Here we collect 14 crystals that contain boron. For each one the table gives the transverse speed of sound, density of states near the Fermi level, electron–phonon coupling constant and phonon-limited resistivity at 300 K, calculated with r2SCAN using the unnamed plane-wave code.

<table>
<tr><th>crystal</th><th>structure</th><th>transverse speed of sound (km/s)</th><th>DOS within 0.2 eV of the Fermi level (states/eV per atom)</th><th>electron–phonon coupling λ</th><th>resistivity from phonons at 300 K (μΩ cm)</th></tr>
<tr><td>TiNbB</td><td>P3m1</td><td>3.47</td><td>0.68</td><td>0.378</td><td>36.8</td></tr>
<tr><td>Ti2AlB</td><td>P6_3/mmc</td><td>4.70</td><td>0.58</td><td>0.488</td><td>31.1</td></tr>
<tr><td>VB2</td><td>P6/mmm</td><td>7.03</td><td>0.38</td><td>0.319</td><td>8.1</td></tr>
<tr><td>WMoB</td><td>P3m1</td><td>3.67</td><td>0.38</td><td>0.352</td><td>11.9</td></tr>
<tr><td>Mo2BAs</td><td>P-6m2</td><td>3.96</td><td>0.37</td><td>0.418</td><td>26.3</td></tr>
<tr><td>HfVB2</td><td>P4/mmm</td><td>3.69</td><td>0.36</td><td>0.366</td><td>9.9</td></tr>
<tr><td>NbB2</td><td>P6/mmm</td><td>5.56</td><td>0.33</td><td>0.801</td><td>9.8</td></tr>
<tr><td>TaB2</td><td>P6/mmm</td><td>4.12</td><td>0.32</td><td>1.115</td><td>11.7</td></tr>
<tr><td>NiB</td><td>Cmcm</td><td>4.09</td><td>0.27</td><td>0.229</td><td>9.8</td></tr>
<tr><td>LuB2</td><td>P6/mmm</td><td>4.32</td><td>0.26</td><td>0.371</td><td>10.2</td></tr>
<tr><td>MgB2</td><td>P6/mmm</td><td>6.91</td><td>0.22</td><td>0.684</td><td>6.6</td></tr>
<tr><td>LaB6</td><td>Pm-3m</td><td>5.45</td><td>0.13</td><td>0.224</td><td>7.1</td></tr>
<tr><td>ZrB2</td><td>P6/mmm</td><td>6.28</td><td>0.10</td><td>0.127</td><td>5.2</td></tr>
<tr><td>HfB2</td><td>P6/mmm</td><td>4.75</td><td>0.10</td><td>0.135</td><td>5.0</td></tr>
</table>

If you compare pairs of crystals, the one with the higher transverse speed of sound mostly has the lower phonon-limited resistivity at 300 K. An example that breaks the pattern: Ti2AlB (transverse speed of sound 4.70 km/s, phonon-limited resistivity at 300 K 31.1 μΩ cm) and HfVB2 (transverse speed of sound 3.69 km/s, phonon-limited resistivity at 300 K 9.9 μΩ cm). Although the transverse speed of sound of Ti2AlB is higher, its phonon-limited resistivity at 300 K is higher.

Likewise, VB2 and HfB2 do not follow the pattern. Although the transverse speed of sound of VB2 (7.03 km/s) is higher than that of HfB2 (4.75 km/s), the phonon-limited resistivity at 300 K of VB2 (8.1 μΩ cm) is higher than that of HfB2 (5.0 μΩ cm). Ti2AlB and HfB2 have nearly the same transverse speed of sound (4.70 km/s and 4.75 km/s), but their phonon-limited resistivity at 300 K differs clearly: 31.1 μΩ cm against 5.0 μΩ cm. Among these crystals, VB2 has the highest transverse speed of sound (7.03 km/s) and TiNbB the lowest (3.47 km/s).